Listed here are 8 crystals of space group R3 together with their band gap and maximum atomic spin moment. The calculations used rSCAN as implemented in VASP 6.6.1. The calculations start from structures already relaxed with PBE.

| crystal | band gap (eV) | max. spin moment of an atom (μB) |
|---|---|---|
| YFeBi2O6 | 1.904 | 4.1 |
| VAl3O6 | 0.853 | 1.8 |
| LuFeBi2O6 | 1.914 | 4.1 |
| Ti2FeCoO6 | 0.000 | 3.8 |
| LaFe2SbO6 | 0.000 | 3.8 |
| AlRuBi2O6 | 0.000 | 0.7 |
| Ti2AlRuO6 | 0.000 | 0.5 |
| ScFeBi2O6 | 1.831 | 4.1 |

On the whole, band gap follows maximum atomic spin moment: where the maximum atomic spin moment is larger, the band gap tends to be larger. Compare Ti2FeCoO6 with VAl3O6. Ti2FeCoO6 has the larger maximum atomic spin moment, 3.8 μB against 1.8 μB, and still its band gap of 0.000 eV is smaller than the 0.853 eV of VAl3O6. For the 4 entries that contain bismuth, the mean band gap comes to 1.412 eV, while the rest come to 0.213 eV.